For 16 crystals of space group I-4m2, we calculated the transverse speed of sound and elastic constant C13 using PET-OMat-S as implemented in UPET, and the results are collected here.

| crystal | transverse speed of sound (km/s) | C13 (GPa) |
|---|---|---|
| CoNiCuMo | 2.74 | 174.6 |
| Al5In2N7 | 4.52 | 135.1 |
| HfNiRuSi2 | 3.00 | 132.2 |
| Ti2Mo2CN | 3.45 | 123.2 |
| CdCo4O5 | 2.23 | 108.7 |
| CeFeCoP2 | 2.81 | 92.7 |
| Si4Ge2SnC3 | 3.88 | 87.6 |
| Al2In3P5 | 3.12 | 51.1 |
| Zn4CdSe3S2 | 2.32 | 46.9 |
| Zn4BeSe5 | 2.47 | 46.2 |
| LiLaSb2O7 | 2.96 | 45.9 |
| Mn3SeS2 | 2.27 | 44.2 |
| Hg5Te2S3 | 1.40 | 36.7 |
| AlGa2Sb2P | 2.67 | 36.3 |
| MgCd2Te3 | 1.60 | 29.5 |
| CsRb2Ga9 | 2.03 | 16.3 |

The transverse speed of sound ranges from 1.40 km/s for Hg5Te2S3 to 4.52 km/s for Al5In2N7. Crystals with a higher transverse speed of sound tend to have a higher elastic constant C13 as well.

Compare Si4Ge2SnC3 and CoNiCuMo: the transverse speed of sound is higher for Si4Ge2SnC3 (3.88 km/s against 2.74 km/s), while the elastic constant C13 of Si4Ge2SnC3 is lower (87.6 GPa against 174.6 GPa). We see the same departure for LiLaSb2O7 compared with CdCo4O5. The transverse speed of sound is higher for LiLaSb2O7 (2.96 km/s against 2.23 km/s), yet the elastic constant C13 is lower for LiLaSb2O7 (45.9 GPa against 108.7 GPa). On average, the transverse speed of sound is 2.00 km/s for the 3 crystals that contain sulfur and 2.88 km/s for the others. CdCo4O5 and Mn3SeS2 have nearly the same transverse speed of sound (2.23 km/s and 2.27 km/s) but clearly different elastic constants C13 (108.7 GPa and 44.2 GPa).